## Band gaps in crystals of two elements

This table covers 17 crystals of two elements. Its columns give the band gaps. The numbers come from PBEsol calculations run in FLEUR. The crystal structures were relaxed before these calculations. This was done with another method, HSE06. The mean atomic mass is not a calculated result. It follows directly from the chemical formula. A measured band gap is usually larger than one calculated with PBEsol.

| crystal | mean atomic mass (u) | band gap (eV) |
|---|---|---|
| CaF2 (fluorite) | 26.02 | 7.09 |
| MgF2 (rutile) | 20.77 | 6.89 |
| MgO2 (Pa-3) | 18.77 | 4.14 |
| MgS (NiAs type) | 28.18 | 3.34 |
| SrO (rock salt) | 51.81 | 3.21 |
| TiO2 (Pnma) | 26.62 | 2.55 |
| SiC (wurtzite) | 20.05 | 2.12 |
| SiO2 (fluorite) | 20.03 | 1.93 |
| GaN (wurtzite) | 41.87 | 1.90 |
| GaN (P4_2/mnm) | 41.87 | 1.90 |
| K2O (antifluorite) | 31.40 | 1.77 |
| CdS (wurtzite) | 72.23 | 1.02 |
| Sc2Se3 (C2/m) | 65.37 | 0.75 |
| CdTe (wurtzite) | 120.00 | 0.58 |
| CdSe (wurtzite) | 95.69 | 0.48 |
| RuSi (P2_13) | 64.58 | 0.22 |
| Fe2O3 (R-3c) | 31.94 | 0.00 |

A pattern appears when we sort by band gap. As the band gap becomes larger, the mean atomic mass mostly becomes lower. Some crystals may break the pattern. Take CdS and Fe2O3 as a counterexample. Their band gap values are 1.02 eV and 0.00 eV. Their mean atomic mass values are 72.23 u and 31.94 u. So CdS has the larger band gap, but its mean atomic mass is higher.

Here is one more case that does not follow the tendency. It concerns MgS and SiO2. MgS has a larger band gap than SiO2 (3.34 eV and 1.93 eV). But MgS has a higher mean atomic mass (28.18 u and 20.03 u). Let us compare averages. The 3 crystals that contain magnesium have a mean band gap of 4.79 eV. The rest have a mean band gap of 1.82 eV.